This table lists the defect formation energy and density of states near the Fermi level of 12 point defects in crystals that contain molybdenum, which I calculated with PBEsol in VASP.

```
crystal	crystal structure	defect	defect formation energy (eV)	DOS within 0.4 eV of the Fermi level (states/eV per atom)
Pt2MoSi3	Pmc2_1	Mo vacancy, cell of 23 atoms	2.50	0.244
W3MoB8	P3m1	B vacancy (site 8 of 8), cell of 47 atoms	-0.40	0.281
WMo4C5	Amm2	C vacancy (site 1 of 3), cell of 29 atoms	2.43	0.287
HfMoN2	P-6m2	N vacancy (next to 3 Hf and 3 Mo), cell of 31 atoms	1.39	0.398
Mo4Te6SeS	–	Te-on-Mo antisite (next to 2 Mo, 1 Se and 5 Te), sheet, cell of 24 atoms	2.80	0.410
CrW2MoN4	Cm	W vacancy (site 2 of 2), cell of 23 atoms	-0.54	0.443
ZrMoN2	P-6m2	Mo-on-Zr antisite, cell of 32 atoms	3.00	0.447
TaWMoP3	Amm2	P vacancy (next to 4 Ta and 2 W), cell of 29 atoms	3.68	0.466
TaMo3	R-3m	Ta-on-Mo antisite, cell of 32 atoms	-0.32	0.524
Cr3MoB4	Amm2	Cr vacancy (site 1 of 2), cell of 23 atoms	2.58	0.573
NiPtMo	Imm2	Pt-on-Ni antisite, cell of 27 atoms	-0.19	0.654
OsMo3	Pm-3n	Mo vacancy, cell of 31 atoms	2.60	0.934
```

I could not find a clear link between the density of states near the Fermi level and the defect formation energy in these data. The defect formation energy ranges from -0.54 eV for the W vacancy in CrW2MoN4 up to 3.68 eV for the P vacancy in TaWMoP3. The density of states near the Fermi level hardly differs between the W vacancy in CrW2MoN4 and the Mo-on-Zr antisite in ZrMoN2, at 0.443 states/eV per atom and 0.447 states/eV per atom, yet the defect formation energy is -0.54 eV for the W vacancy in CrW2MoN4 and 3.00 eV for the Mo-on-Zr antisite in ZrMoN2.